The 13 crystals that contain ruthenium below are listed with their volume per atom and density of states near the Fermi level, computed by LDA in SIESTA. The mean atomic mass is not a calculated result. It follows from the chemical formula.

\begin{tabular}{lrrrr}
\hline
crystal & structure & volume per atom (Å³) & mean atomic mass (u) & DOS within 0.2 eV of the Fermi level (states/eV per atom) \\
\hline
TaAlCoRu & Pmmm & 13.333 & 92 & 0.797 \\
IrRu & P4/nmm & 13.494 & 147 & 0.856 \\
Ta3Ru3P2 & Pm & 14.661 & 114 & 0.408 \\
RuBiO3 & R3m & 12.113 & 72 & 0.560 \\
NiIrRu2 & P2/m & 12.692 & 113 & 1.192 \\
CoRuSiGe & P4mm & 12.485 & 65 & 0.691 \\
NbPtRu2 & Heusler & 14.715 & 123 & 1.291 \\
Al5RuW2 & P4/mmm & 14.445 & 75 & 0.546 \\
Al4NiPtRu2 & R-3m & 12.746 & 70 & 0.363 \\
RuWCN & P6\_3mc & 10.079 & 78 & 0.653 \\
Ru5Re3 & Pmm2 & 13.628 & 133 & 0.737 \\
CuRu3 & P-6m2 & 12.823 & 92 & 0.697 \\
Cr3Ru3P2 & Pm & 12.217 & 65 & 0.844 \\
\hline
\end{tabular}

Crystals with a larger volume per atom tend to have a higher mean atomic mass. An exception is Al5RuW2: its volume per atom is larger than that of NiIrRu2 (14.445 Å³ against 12.692 Å³), yet its mean atomic mass is lower (75 u against 113 u). The tendency also fails for Ta3Ru3P2 relative to IrRu. With a larger volume per atom (14.661 Å³ against 13.494 Å³), Ta3Ru3P2 has a mean atomic mass of 114 u, which is lower than the 147 u of IrRu. Although NiIrRu2 and Al4NiPtRu2 nearly agree in volume per atom, at 12.692 Å³ and 12.746 Å³, their values of mean atomic mass are distinct: 113 u and 70 u.